The following table gives the density of states near the Fermi level, density and Fermi velocity of 8 crystals that contain niobium, as calculated with PBE+D3(BJ) in GPAW.

<table>
<tr><th>crystal</th><th>DOS within 0.2 eV of the Fermi level (states/eV per atom)</th><th>density (g/cm³)</th><th>mean Fermi velocity (×10⁵ m/s)</th></tr>
<tr><td>NbS2 (R-3m)</td><td>0.565</td><td>4.6</td><td>4.558</td></tr>
<tr><td>NbSe2 (R3m)</td><td>0.865</td><td>6.7</td><td>2.631</td></tr>
<tr><td>NbAsBr (P3m1)</td><td>0.710</td><td>6.5</td><td>3.627</td></tr>
<tr><td>NbPI (P3m1)</td><td>1.047</td><td>6.3</td><td>2.866</td></tr>
<tr><td>NbTe2 (R3m)</td><td>0.893</td><td>7.7</td><td>2.544</td></tr>
<tr><td>NbBiBr (P3m1)</td><td>0.646</td><td>8.7</td><td>3.855</td></tr>
<tr><td>NbSbI (P3m1)</td><td>0.844</td><td>7.4</td><td>3.490</td></tr>
<tr><td>NbAs2 (I4/mmm)</td><td>0.465</td><td>8.3</td><td>8.110</td></tr>
</table>

The density of states near the Fermi level ranged from 0.465 states/eV per atom for NbAs2 to 1.047 states/eV per atom for NbPI. Crystals with a higher density of states near the Fermi level generally had a lower Fermi velocity. This did not hold for NbPI and NbSe2. The density of states near the Fermi level of NbPI, 1.047 states/eV per atom, exceeded that of NbSe2, 0.865 states/eV per atom, but the Fermi velocity of NbPI was higher, at 2.866 ×10⁵ m/s against 2.631 ×10⁵ m/s.